**Crystals of space group P2_1/c: band gaps**

I calculated the band gaps of 17 crystals of space group P2_1/c with LDA. The program used was SIESTA. The results are collected in the table. The structures used here come from an earlier relaxation with PBE. The mean atomic mass depends only on the chemical formula. It is therefore not a calculated property.

| crystal | band gap (eV) | mean atomic mass (u) |
|---|---|---|
| CoAuSe4 | 0.0 | 95 |
| NbNO | 1.5 | 41 |
| TaAsO | 0.0 | 91 |
| ZnGeN2 | 1.7 | 42 |
| TaPO | 0.0 | 76 |
| ZnSiN2 | 3.3 | 30 |
| TaNO | 1.8 | 70 |
| ZrO2 | 3.5 | 41 |
| TiVO4 | 0.0 | 27 |
| SiGeO4 | 2.4 | 27 |
| IrWO4 | 0.0 | 73 |
| Mg3P2O8 | 4.9 | 20 |
| TiRuO4 | 0.0 | 35 |
| Y2ZrCdO6 | 1.9 | 48 |
| HfO2 | 3.8 | 70 |
| LiMoP2O8 | 0.0 | 24 |
| Rb2SrPbBr6 | 2.5 | 95 |

Knowing the mean atomic mass of a crystal in this table does not help much to guess its band gap.